Comparing surface energy and density of states near the Fermi level across films that contain arsenic

We used the unnamed code with PBE to calculate the surface energy and density of states near the Fermi level of 10 films that contain arsenic. The table shows what came out.

```
crystal          crystal structure    film  surface energy (J/m²)  DOS within 0.2 eV of the Fermi level (states/eV per atom)
HfNi4As2(001)             P4_2/mnm   9.4 Å                  1.516                                                      0.814
FeMoAs2(100)                Pmn2_1  10.0 Å                  1.401                                                      0.725
Sc2Ta2GaAs(110)               F222   9.1 Å                  1.647                                                      0.617
Mn2AlAs(100)                  P2_1   4.7 Å                  1.275                                                      0.584
WAs2(110)                     C2/m   9.3 Å                  0.979                                                      0.561
NbMoAs2(10-10)               P-3m1  14.4 Å                  1.301                                                      0.553
LaAs(110)                rock salt   6.6 Å                  1.166                                                      0.550
CoNiAs2(11-20)               P-3m1   3.6 Å                  0.533                                                      0.496
PtAs2(10-11)                 P-3m1  15.7 Å                  0.483                                                      0.476
CuAsS(010)                    Pnma   3.8 Å                  0.305                                                      0.177
```

Of all the crystals in the table, HfNi4As2(001) has the highest density of states near the Fermi level (0.814 states/eV per atom) and CuAsS(010) the lowest (0.177 states/eV per atom). Most of the time, the crystals whose density of states near the Fermi level is higher are also the ones whose surface energy is higher. One case that goes against this is HfNi4As2(001) compared with Sc2Ta2GaAs(110). With a density of states near the Fermi level of 0.814 states/eV per atom against 0.617 states/eV per atom, HfNi4As2(001) has the higher density of states near the Fermi level, but its surface energy of 1.516 J/m² is lower than the 1.647 J/m² of Sc2Ta2GaAs(110).